Each row is one of 8 sheets that contain tellurium. The mean nearest-neighbour distance and minimum direct gap come from calculations with r2SCAN. The program was VASP.

```
crystal       mean nearest-neighbour distance (Å)  minimum direct gap (eV)
W3TeSe5                                      2.55                      1.6
Bi4Te3Se3                                    2.99                      1.4
In3TeSeS                                     2.63                      2.0
YTeCl                                        2.90                      2.7
InSbTeSe2                                    2.85                      0.5
Pt2SnTeSe3S2                                 2.49                      1.6
InSnBiTe4                                    3.05                      0.8
ThTe2I2                                      3.01                      1.8
```

There is no clear link between mean nearest-neighbour distance and minimum direct gap in this table.